The following table gathers 16 crystals of four elements. For each of them, the net spin moment per atom and degree of spin polarisation near the Fermi level were obtained by calculation with BLYP in VASP 6.6.1. The geometry of each crystal comes from an earlier relaxation with PBEsol, which is a different method from the one used here.

| crystal | structure | net moment per atom (μB) | degree of spin polarisation (%) |
|---|---|---|---|
| MnFeNi5Pt | Pmm2 | 1.181 | 26.12 |
| MnFeCo5Pt | Pmmm | 1.532 | 7.24 |
| FeCoCuPd | Pmmm | 1.198 | 62.30 |
| MnFeCoPd | Pmmm | 1.387 | 16.73 |
| FeCoPdIr | Pmmm | 1.169 | 7.52 |
| FeCoAuPd | Pmmm | 1.242 | 69.75 |
| Sr2ReGeO6 | P-3m1 | 0.270 | 40.80 |
| Sr2CrGeO6 | P-3m1 | 0.200 | 100.00 |
| FeCoPtRh | Pmmm | 1.271 | 1.92 |
| Sr2ZrRuO6 | I4/m | 0.200 | 97.32 |
| CaFeSO | P6_3mc | 0.987 | 78.37 |
| HfTiCrN3 | Imm2 | 0.314 | 21.69 |
| SrCaRu2O6 | I-42m | 0.352 | 29.22 |
| KYCrO3 | Imm2 | 0.514 | 74.05 |
| MnFeCoNi5 | Pmm2 | 1.277 | 14.75 |
| MnFeNi5Pd | Pmm2 | 1.186 | 36.98 |

A larger net spin moment per atom mostly goes together with a lower degree of spin polarisation near the Fermi level in this table, although some crystals depart from this. Compare FeCoAuPd with HfTiCrN3. The net spin moment per atom is 1.242 μB for FeCoAuPd and 0.314 μB for HfTiCrN3, so that of FeCoAuPd is larger. Even so, the degree of spin polarisation near the Fermi level of FeCoAuPd, 69.75 %, is higher than that of HfTiCrN3, 21.69 %. Another departure concerns CaFeSO and Sr2ReGeO6. Although CaFeSO has the larger net spin moment per atom of the two, 0.987 μB as opposed to 0.270 μB, it shows the higher degree of spin polarisation near the Fermi level: 78.37 % against 40.80 % for Sr2ReGeO6. Of all the crystals in the table, Sr2CrGeO6 has the highest degree of spin polarisation near the Fermi level, 100.00 %, and FeCoPtRh the lowest, 1.92 %.